Point defects in crystals that contain platinum compared by outward shift of the neighbours and gap between filled and empty levels

For 11 point defects in crystals that contain platinum we tabulate the outward shift of the neighbours and gap between filled and empty levels. These are computed results, obtained with r2SCAN using the unnamed plane-wave code.

\begin{tabular}{lrrrr}
\hline
crystal & crystal structure & defect & mean outward shift of neighbours (Å) & gap between filled and empty levels (eV) \\
\hline
CdPtF6 & R-3 & F vacancy, cell of 31 atoms & -0.16 & 1.587 \\
Ca2PtO4 & Pbam & Pt-on-Ca antisite, cell of 28 atoms & 0.00 & 1.049 \\
ZrPtSn2Se4S4 & – & Sn vacancy, sheet, cell of 35 atoms & -0.16 & 0.731 \\
TiPtSn & half-Heusler & Pt vacancy, cell of 23 atoms & -0.10 & 0.582 \\
YPtSb & half-Heusler & Pt vacancy, cell of 47 atoms & -0.07 & 0.375 \\
PtSbAs & P2\_13 & Sb-on-As antisite, cell of 48 atoms & 0.09 & 0.103 \\
Ti2InPt2Sb & I-42d & In-on-Ti antisite, cell of 24 atoms & 0.08 & 0.000 \\
Hf2AlPt2Sb & I-42d & Hf-on-Pt antisite, cell of 24 atoms & 0.09 & 0.000 \\
YPtBi & half-Heusler & Pt-on-Y antisite, cell of 24 atoms & -0.09 & 0.000 \\
K2PtCl4 & P4/mmm & Pt vacancy, cell of 27 atoms & 0.31 & 0.000 \\
Nb2FePtSn2 & I-42d & Nb-on-Fe antisite, cell of 24 atoms & 0.11 & 0.000 \\
\hline
\end{tabular}

The gap between filled and empty levels and the outward shift of the neighbours tend to move in opposite directions: a larger gap between filled and empty levels mostly goes with a smaller outward shift of the neighbours. The trend does not hold for the Sb-on-As antisite in PtSbAs and the Pt-on-Y antisite in YPtBi. Although the gap between filled and empty levels of the Sb-on-As antisite in PtSbAs is larger (0.103 eV against 0.000 eV), its outward shift of the neighbours of 0.09 Å is larger than the −0.09 Å of the Pt-on-Y antisite in YPtBi.